**Calculated densities for crystals of space group Fm-3m**

The table lists densities for 16 crystals of space group Fm-3m, calculated with PBE in VASP. The mean atomic mass needs no calculation, since the formula already fixes it.

<table>
<tr><th>crystal</th><th>mean atomic mass (u)</th><th>density (g/cm³)</th></tr>
<tr><td>V3F</td><td>43</td><td>5.51</td></tr>
<tr><td>Nb3C</td><td>73</td><td>8.13</td></tr>
<tr><td>VRu2Si6</td><td>47</td><td>5.38</td></tr>
<tr><td>BeAg2F6</td><td>38</td><td>5.73</td></tr>
<tr><td>HfSi3</td><td>66</td><td>6.50</td></tr>
<tr><td>ZnPb6F</td><td>166</td><td>7.16</td></tr>
<tr><td>NaBe3</td><td>13</td><td>1.74</td></tr>
<tr><td>Ta</td><td>181</td><td>14.00</td></tr>
<tr><td>AgI6</td><td>124</td><td>5.38</td></tr>
<tr><td>NaTi2B6</td><td>20</td><td>3.50</td></tr>
<tr><td>BePtBr6</td><td>85</td><td>4.54</td></tr>
<tr><td>Cs2ZnSbCl6</td><td>67</td><td>3.61</td></tr>
<tr><td>Si3Ge</td><td>39</td><td>4.15</td></tr>
<tr><td>Ca6F</td><td>37</td><td>1.51</td></tr>
<tr><td>TiC3</td><td>21</td><td>3.91</td></tr>
<tr><td>Ir</td><td>192</td><td>18.39</td></tr>
</table>

In most pairs, the crystal with the higher mean atomic mass also has the higher density. An exception appears with Cs2ZnSbCl6 (mean atomic mass 67 u, density 3.61 g/cm³) and BeAg2F6 (mean atomic mass 38 u, density 5.73 g/cm³): the crystal with the higher mean atomic mass, Cs2ZnSbCl6, has the lower density. The lower density of Cs2ZnSbCl6 comes from its larger volume per atom: 30.60 Å³ for Cs2ZnSbCl6 and 10.91 Å³ for BeAg2F6. This outweighs the heavier atoms of Cs2ZnSbCl6. The highest density in the table belongs to Ir, at 18.39 g/cm³. At the other end is Ca6F, with 1.51 g/cm³.